Crystals of space group Pnma: calculated volume per atom, density and minimum direct gap

Calculations with LDA in SIESTA 5.4.2 have given us the volume per atom, density and minimum direct gap of 6 crystals of space group Pnma, which are set out in the table below. No calculation stands behind the mean atomic mass, which we obtained from the formula of each crystal.

| crystal | volume per atom (Å³) | density (g/cm³) | minimum direct gap (eV) | mean atomic mass (u) |
|---|---|---|---|---|
| GeTe | 26.0 | 6.39 | 0.2 | 100.11 |
| GeSe | 22.5 | 5.60 | 0.8 | 75.80 |
| Sb2S3 | 23.0 | 4.91 | 1.0 | 67.94 |
| ZnAgF3 | 11.8 | 6.50 | 1.3 | 46.05 |
| CdTiO3 | 10.6 | 6.50 | 2.2 | 41.65 |
| NaMgF3 | 10.7 | 3.23 | 7.1 | 20.86 |

Of all the entries, GeTe shows the largest volume per atom, namely 26.0 Å³, and CdTiO3 the smallest, namely 10.6 Å³. There is a general tendency for the volume per atom to be smaller where the minimum direct gap is larger, even if not every crystal follows it. Against this trend, Sb2S3 combines a larger minimum direct gap than GeSe (1.0 eV versus 0.8 eV) with a volume per atom that is larger (23.0 Å³ versus 22.5 Å³).